# Volume per atom and density of states near the Fermi level for a set of crystals that contain tantalum

For this exercise I calculated the volume per atom and density of states near the Fermi level of 16 crystals that contain tantalum with LDA, running VASP, and collected the results in the table below. Unlike the other columns, the mean atomic mass needs no calculation beyond the formula.

| crystal | structure | mean atomic mass (u) | volume per atom (Å³) | DOS within 0.2 eV of the Fermi level (states/eV per atom) |
|---|---|---|---|---|
| TaTe2 | P6_3/mmc | 145.38 | 24.89 | 0.75 |
| La2ScTa | Pmm2 | 125.93 | 24.40 | 1.29 |
| TaVTe2 | R-3m | 121.77 | 18.93 | 1.21 |
| Ta2GeSnC2 | P3m1 | 96.21 | 16.52 | 0.55 |
| TaNb2W2 | I4/mmm | 146.89 | 16.46 | 0.74 |
| Ta5Mo3 | P4/mmm | 149.07 | 16.33 | 0.80 |
| TaNbAsP | Imm2 | 94.94 | 16.14 | 0.14 |
| Ta2NbP3 | P-3m1 | 91.29 | 15.59 | 0.65 |
| Ti3TaGe2 | I4mm | 78.30 | 15.46 | 0.72 |
| ZrTi2TaSi4 | Pmmm | 60.03 | 15.05 | 0.52 |
| ZrTaSi4 | F222 | 64.09 | 14.99 | 0.21 |
| TaWMoP3 | P3m1 | 92.28 | 14.46 | 0.44 |
| TaSi2 | I4/mmm | 79.04 | 14.26 | 0.27 |
| TaSi2 | P6_222 | 79.04 | 14.15 | 0.36 |
| TaNbN2 | P4/mmm | 75.47 | 10.35 | 0.47 |
| TaMoN2 | P-6m2 | 76.23 | 10.04 | 0.50 |

Of all entries, TaTe2 has the largest volume per atom, at 24.89 Å³, and TaMoN2 the smallest, at 10.04 Å³. Crystals with a higher mean atomic mass mostly have a larger volume per atom as well.

Compare TaSi2 (P6_222) with ZrTi2TaSi4: with mean atomic mass values of 79.04 u and 60.03 u, the mean atomic mass of TaSi2 (P6_222) is higher. Its volume per atom, however, is smaller, at 14.15 Å³ against 15.05 Å³. The mean atomic mass of TaTe2 (145.38 u) is close to that of TaNb2W2 (146.89 u). Their volumes per atom, 24.89 Å³ and 16.46 Å³, differ clearly.